**Table of minimum direct gap, mean nearest-neighbour distance and density for crystals of space group P6_3mc**

Listed here are the minimum direct gap, mean nearest-neighbour distance and density of 10 crystals of space group P6_3mc. All values were obtained from PBEsol calculations run in GPAW 26.7.0.

```
crystal  minimum direct gap (eV)  mean nearest-neighbour distance (Å)  density (g/cm³)
SiPbC2                      0.89                               1.9701              7.7
BaGeO3                      3.54                               2.0972              6.0
BeHgS2                      0.78                               2.2004              5.9
GeC                         3.09                               1.9806              5.9
ZnPbS2                      0.88                               2.4426              5.5
NaSnN                       1.37                               2.2918              5.0
CdZnS2                      1.30                               2.3690              4.6
VAlC2                       0.81                               1.9036              3.7
Na6ZnS4                     2.13                               2.5771              2.4
ZrSiO4                      5.03                               1.6866              2.2
```

Of all entries, ZrSiO4 has the largest minimum direct gap, at 5.03 eV, while BeHgS2 has the smallest minimum direct gap, at 0.78 eV. No clear relation between minimum direct gap and density is seen in this table.